The table gives elastic constants C12 of 14 crystals that contain zinc. These are calculated values, obtained with Stillinger-Weber in LAMMPS. The mean atomic mass is not a calculated result. It follows from the formula.

| crystal | structure | C12 (GPa) | mean atomic mass (u) |
|---|---|---|---|
| ZnCd7Te4S4 | R3m | 34.5 | 93 |
| ZnHg4Te4Se | I-4 | 35.2 | 146 |
| Zn3Cd2Te5 | R3m | 37.9 | 106 |
| Zn5CdTe6 | P3m1 | 38.1 | 100 |
| ZnCdSe2 | I-42d | 40.0 | 84 |
| ZnCdSe2 | R3m | 43.0 | 84 |
| Zn2CdHg3Se6 | P3m1 | 43.8 | 110 |
| ZnSe | zinc blende | 47.5 | 72 |
| Zn4CdTeSe4 | R3m | 55.8 | 82 |
| Zn5Cd3S8 | P3m1 | 56.5 | 58 |
| Zn6TeS5 | P31m | 58.9 | 57 |
| Zn4TeSe3 | R3m | 63.4 | 78 |
| Zn5Te2Se3 | R3m | 64.1 | 82 |
| Zn5Te2Se2S | R3m | 72.6 | 77 |

The elastic constant C12 ranges from 34.5 GPa for ZnCd7Te4S4 to 72.6 GPa for Zn5Te2Se2S. Sorting by mean atomic mass roughly reverses the order by elastic constant C12. A higher mean atomic mass mostly means a lower elastic constant C12. Zn5Te2Se3 and ZnSe do not fit. With 82 u against 72 u, Zn5Te2Se3 has the higher mean atomic mass. Its elastic constant C12, 64.1 GPa, is nonetheless higher than that of ZnSe, 47.5 GPa.